Listed: density and mean nearest-neighbour distance of 11 crystals that contain fluorine, computed with CHGNet 0.3.0 in the chgnet package. The mean atomic mass is given by the chemical formula alone and was not calculated.

| crystal | structure | mean atomic mass (u) | density (g/cm³) | mean nearest-neighbour distance (Å) |
|---|---|---|---|---|
| CsBiF4 | R-3m | 69.65 | 5.728 | 2.4419 |
| SrCuTeF | P4/nmm | 74.44 | 5.720 | 2.6054 |
| Ba2NF | P-3m1 | 76.92 | 5.360 | 2.8301 |
| Cs2AgSbF6 | Fm-3m | 60.94 | 4.939 | 2.4550 |
| CrIn2F4 | I4/mmm | 51.09 | 4.599 | 2.2737 |
| CuAsF4 | Cmmm | 35.74 | 4.233 | 2.1062 |
| Cd3Br2Cl2F2 | Fmmm | 67.33 | 3.705 | 2.4036 |
| CrF2 | P2_1/c | 30.00 | 3.647 | 2.0401 |
| MgF2 | fluorite | 20.77 | 3.308 | 2.1656 |
| Li2MnF6 | P4_2/mnm | 20.31 | 3.138 | 1.8923 |
| CaF2 | fluorite | 26.02 | 3.092 | 2.3880 |

The largest mean nearest-neighbour distance is found for Ba2NF (2.8301 Å), the smallest for Li2MnF6 (1.8923 Å). A tendency is seen: as the mean nearest-neighbour distance rises, the mean atomic mass mostly rises with it. Compare MgF2 (mean nearest-neighbour distance 2.1656 Å, mean atomic mass 20.77 u) with CrF2 (mean nearest-neighbour distance 2.0401 Å, mean atomic mass 30.00 u). MgF2 has the larger mean nearest-neighbour distance, yet the lower mean atomic mass. For Cd3Br2Cl2F2 and CaF2, the mean nearest-neighbour distance is nearly identical (2.4036 Å, 2.3880 Å), while the mean atomic mass is clearly different (67.33 u, 26.02 u).

These calculations do not establish that every crystal listed can be made. Some of them exist only on paper.